Point defects in crystals that contain platinum: computed outward shift of the neighbours and density of states near the Fermi level

Below are the outward shift of the neighbours and density of states near the Fermi level of 12 point defects in crystals that contain platinum. These were computed, not measured. We used r2SCAN as run in the unnamed code.

| crystal | crystal structure | defect | mean outward shift of neighbours (Å) | DOS within 0.4 eV of the Fermi level (states/eV per atom) |
|---|---|---|---|---|
| Pt2Si3 | P6_3/mmc | Pt vacancy, cell of 29 atoms | -0.126 | 0.226 |
| CoNiPt2Si4 | Pm | Si vacancy (site 2 of 4), cell of 31 atoms | 0.023 | 0.301 |
| GaPt5P | P4/mmm | Ga-on-Pt antisite (11-fold site), cell of 28 atoms | 0.214 | 0.314 |
| PtSb2 | Pa-3 | Pt vacancy, cell of 23 atoms | -0.087 | 0.339 |
| Al4CuPt | R-3m | Pt-on-Al antisite (10-fold site), cell of 24 atoms | -0.020 | 0.341 |
| Al5Co4Pt | P4/mmm | Co vacancy (site 2 of 2), cell of 39 atoms | -0.043 | 0.376 |
| PtBi2 | P31m | Bi vacancy (site 2 of 3), cell of 26 atoms | -0.013 | 0.426 |
| MgNbPt2 | P4/mmm | Nb vacancy, cell of 31 atoms | -0.044 | 0.463 |
| Pt2W | Immm | Pt vacancy, cell of 26 atoms | -0.039 | 0.518 |
| Ti4Ni3PtSi4 | Pm | Si vacancy (site 1 of 4), cell of 23 atoms | -0.065 | 0.618 |
| PtRu2 | Immm | Pt-on-Ru antisite, cell of 27 atoms | 0.034 | 0.860 |
| MnPt8 | I4/mmm | Mn-on-Pt antisite (next to 2 Mn and 10 Pt), cell of 27 atoms | -0.022 | 0.915 |

Of all the crystals, the Ga-on-Pt antisite in GaPt5P reached the largest outward shift of the neighbours: 0.214 Å. The Pt vacancy in Pt2Si3 had the smallest outward shift of the neighbours: -0.126 Å. We looked for a link between density of states near the Fermi level and outward shift of the neighbours. The table showed none that was clear.